Effective electron mass and band gap: results for crystals that contain oxygen

Here are the calculated effective electron mass and band gap of 9 crystals that contain oxygen. Method: PBE, run in CP2K 2026.2. The structures were relaxed beforehand with PBEsol. Mean atomic masses come from the formulas, not from the calculations.

| crystal | electron mass (mₑ) | mean atomic mass (u) | band gap (eV) |
|---|---|---|---|
| NaLiMn2O4 (Pmm2) | 1.606 | 25.48 | 1.2 |
| Y2Si2O7 (P2_1/m) | 0.485 | 31.45 | 5.5 |
| Ca2ZrTiO6 (P4mm) | 0.787 | 31.52 | 3.1 |
| La3Ti2N3O4 (I-4m2) | 0.425 | 51.54 | 1.0 |
| HfGeO4 (P2_12_12) | 0.447 | 52.52 | 3.1 |
| LaYO3 (P3m1) | 0.854 | 55.16 | 4.1 |
| ZrHfO4 (I4_1/a) | 0.838 | 55.62 | 4.4 |
| SrSn2PbO6 (P4/mmm) | 0.217 | 62.82 | 1.2 |
| Y2TeO2 (I4/mmm) | 1.945 | 67.48 | 1.1 |

Sorted by mean atomic mass, the crystals show no clear pattern in band gap.